# Point defects in crystals that contain sulfur: maximum shift of a host atom and defect formation energy

Calculations with PET-OMat-S+D3(BJ) in UPET 0.3.1 gave the maximum shift of a host atom and defect formation energy of the 9 point defects in crystals that contain sulfur listed here.

```
crystal     crystal structure                                                                    defect  max. shift of a host atom (Å)  defect formation energy (eV)
HfS2                CdI2 type                                          H interstitial, cell of 28 atoms                          0.134                         0.555
GaInSeS                 P-6m2                                               S vacancy, cell of 31 atoms                          0.259                         2.385
WMoSeS3                  P3m1                                               W vacancy, cell of 23 atoms                          0.065                         6.230
ZrSn4S10                P-3m1                                         Sn interstitial, cell of 46 atoms                          0.513                         0.441
Hf3TiS8                  P2/m                                 S vacancy (site 1 of 3), cell of 23 atoms                          0.363                         3.015
ZrTiS4                  P-3m1  S interstitial, +1% biaxial strain in the (0001) plane, cell of 25 atoms                          1.026                         0.868
W4Se7S                   P3m1                                          S interstitial, cell of 37 atoms                          1.551                         1.594
ZrHf2Se3S3               P3m1                               Hf vacancy (next to 6 Se), cell of 35 atoms                          0.068                         7.021
WMoS4                   P-6m2                                              Mo vacancy, cell of 23 atoms                          0.030                         6.640
```

The largest maximum shift of a host atom was found for the S interstitial in W4Se7S, at 1.551 Å. The smallest maximum shift of a host atom belonged to the Mo vacancy in WMoS4, at 0.030 Å. A larger maximum shift of a host atom generally went together with a lower defect formation energy. The S vacancy in Hf3TiS8 was an exception when compared with the H interstitial in HfS2. Its maximum shift of a host atom was larger, 0.363 Å against 0.134 Å, and yet its defect formation energy was higher, 3.015 eV against 0.555 eV.